Films that contain selenium: electron affinity, ionisation energy and minimum direct gap

Calculated electron affinity, ionisation energy and minimum direct gap are given for 8 films that contain selenium, using PBE as implemented in SIESTA 5.4.2. All structures had previously been relaxed at the r2SCAN level.

```
crystal	crystal structure	film	electron affinity (eV)	ionisation energy (eV)	minimum direct gap (eV)
BaSe2(010)	C2/c	9.6 Å	3.2	4.109	0.975
RbBSe3(001)	P2_1/c	5.9 Å	2.7	4.370	1.679
SnPbSe2(11-20)	R-3m	8.7 Å	3.5	4.464	1.021
InCuSeS(010)	Cc	8.0 Å	4.1	4.968	0.886
Zn5TeSe2S2(100)	Imm2	6.0 Å	3.2	5.058	1.821
Cd2HgSeS2(010)	Cm	8.3 Å	4.3	5.801	1.477
Zn2SeS(11-20)	P3m1	5.8 Å	3.0	5.928	2.945
ZnCdSeS(11-20)	R3m	4.0 Å	3.4	6.027	2.587
```

Where the ionisation energy is higher, the minimum direct gap is usually larger too. An exception is InCuSeS(010), whose ionisation energy of 4.968 eV exceeds that of RbBSe3(001) (4.370 eV), yet whose minimum direct gap (0.886 eV) is smaller than that of RbBSe3(001) (1.679 eV). Minimum direct gaps range from 0.886 eV for InCuSeS(010) to 2.945 eV for Zn2SeS(11-20). The 3 crystals that contain zinc have a mean minimum direct gap of 2.451 eV, the others 1.208 eV.